## Crystals of space group Cmmm: density of states near the Fermi level and density

For 10 crystals of space group Cmmm, the density of states near the Fermi level and density given here were calculated with r2SCAN, using VASP.

```
crystal	DOS within 0.2 eV of the Fermi level (states/eV per atom)	density (g/cm³)
NbW7	0.371	17.72
Hg4TeSe3	0.526	9.73
Al4NiPt2Rh	0.368	10.19
AlW	0.412	11.52
MnIr	0.921	14.27
VWSi4	0.304	7.36
RhIrO4	0.513	9.39
TaWSi4	0.224	9.47
Ti2SiGe	0.531	5.35
InWO4	0.183	8.28
```

NbW7 shows the highest density in the table (17.72 g/cm³), while the lowest belongs to Ti2SiGe (5.35 g/cm³). In this table, the density of states near the Fermi level and the density show no clear relation to each other. Averaged over the 3 crystals that contain silicon, the density is 7.39 g/cm³, compared with 11.59 g/cm³ for the rest.